# Table of effective hole mass, effective electron mass and minimum direct gap for single layers

We calculated the effective hole mass, effective electron mass and minimum direct gap of 6 single layers with rev-vdW-DF2, using CP2K, and collected the results in the table below. The geometries come from an earlier relaxation with r2SCAN+D3(BJ).

\begin{tabular}{lrrr}
\hline
crystal & hole mass (mₑ) & electron mass (mₑ) & minimum direct gap (eV) \\
\hline
Mo2TeS3 & 2.947 & 0.57 & 1.50 \\
ZrHf2TiBr4N4 & 0.389 & 0.34 & 1.46 \\
Hf2Sn2Se5S3 & 0.329 & 0.61 & 1.36 \\
TiPt2Se4S2 & 0.288 & 0.83 & 0.67 \\
ZrHf3Se3S5 & 0.202 & 0.35 & 0.89 \\
TiGeTe6 & 0.142 & 0.14 & 0.50 \\
\hline
\end{tabular}

On the whole, the minimum direct gap goes up with the effective hole mass: where the effective hole mass is larger, the minimum direct gap is mostly larger too. For TiPt2Se4S2 against ZrHf3Se3S5 it works the other way: the larger effective hole mass belongs to TiPt2Se4S2 (0.288 mₑ against 0.202 mₑ), but the minimum direct gap of TiPt2Se4S2 is smaller (0.67 eV against 0.89 eV). The 3 crystals that contain titanium have a mean minimum direct gap of 0.88 eV, compared with 1.25 eV for the others.